Ionisation energy and minimum direct gap of films that contain tellurium: calculated values

The ionisation energy and minimum direct gap of 9 films that contain tellurium were obtained from PBEsol calculations performed with the unnamed plane-wave code and are collected in the table.

```
crystal,crystal structure,film,ionisation energy (eV),minimum direct gap (eV)
RbTlTe(010),Pnma,7.7 Å,3.87,1.1
Ge3Sn3Te3SeS2(010),Cm,6.2 Å,4.53,0.6
HgTe(110),zinc blende,7.0 Å,4.88,0.7
ZnCdTe2(010),Cm,11.1 Å,5.20,1.5
ZnTe(110),zinc blende,6.4 Å,5.21,1.8
MgZn4Te5(11-20),R3m,6.5 Å,5.29,1.9
MgCd3Te4(11-20),R3m,11.5 Å,5.38,1.5
MgZn2Te3(100),Imm2,8.7 Å,5.42,2.1
MgTe(10-10),NiAs type,7.2 Å,5.64,1.9
```

The highest ionisation energy in the table is found for MgTe(10-10) (5.64 eV), and the lowest for RbTlTe(010) (3.87 eV). Crystals with a higher ionisation energy tend to have a larger minimum direct gap as well. Not every pair fits. For MgCd3Te4(11-20) the ionisation energy is 5.38 eV and the minimum direct gap is 1.5 eV. For ZnTe(110) they are 5.21 eV and 1.8 eV. The minimum direct gap of MgCd3Te4(11-20) is smaller, although its ionisation energy is higher. The 4 crystals that contain magnesium have a mean ionisation energy of 5.43 eV, while the mean for the others is 4.74 eV.